For 6 crystals with the bcc structure, the Fermi velocity and density of states near the Fermi level listed in the table are results of calculations carried out with Elk at the PW91 level. Structural relaxation preceded the calculations and was performed with PBEsol.

```
crystal  mean Fermi velocity (×10⁵ m/s)  DOS within 0.2 eV of the Fermi level (states/eV per atom)
La                                3.115                                                      2.808
Ti                                3.138                                                      2.159
Nb                                5.717                                                      1.478
Ta                                6.122                                                      1.313
Mo                                8.079                                                      0.621
In                               15.173                                                      0.458
```

La has the lowest Fermi velocity in the table, 3.115 ×10⁵ m/s, whereas that of In, 15.173 ×10⁵ m/s, is the highest. The order of the crystals by Fermi velocity is the precise inverse of their order by density of states near the Fermi level.